### Calculated elastic constant C12, transverse speed of sound, formation energy and lattice parameter a for crystals with the cubic perovskite structure

Calculated here with SevenNet-0 in SevenNet: elastic constant C12, transverse speed of sound, formation energy and lattice parameter a of 11 crystals with the cubic perovskite structure, one row per crystal.

| crystal | C12 (GPa) | transverse speed of sound (km/s) | formation energy (eV/atom) | a (Å) |
|---|---|---|---|---|
| YAlO3 | 120.78 | 4.59 | -3.2296 | 3.716 |
| CsCdF3 | 34.29 | 2.10 | -2.4366 | 4.568 |
| RbCdF3 | 31.60 | 2.19 | -2.4363 | 4.508 |
| LaCuO3 | 120.84 | 3.22 | -2.0216 | 3.872 |
| TaZnO3 | 120.07 | 2.73 | -1.9331 | 3.998 |
| TaHgO3 | 106.20 | 2.37 | -1.9094 | 4.026 |
| LuCuO3 | 109.31 | 3.05 | -1.7213 | 3.744 |
| CsCdCl3 | 21.09 | 1.78 | -1.5572 | 5.341 |
| CsCdBr3 | 16.83 | 1.51 | -1.3616 | 5.617 |
| CsCdI3 | 13.27 | 1.34 | -1.0874 | 6.041 |
| BaInH3 | 25.54 | 0.93 | -0.1357 | 4.311 |

Set side by side, transverse speed of sound and elastic constant C12 mostly move in the same direction, a higher transverse speed of sound going with a higher elastic constant C12. Compared with BaInH3, CsCdBr3 has a higher transverse speed of sound, 1.51 km/s against 0.93 km/s, and nevertheless a lower elastic constant C12, 16.83 GPa against 25.54 GPa. Each step down the group reduces the transverse speed of sound, as the series CsCdF3 2.10 km/s, CsCdCl3 1.78 km/s, CsCdBr3 1.51 km/s, CsCdI3 1.34 km/s shows.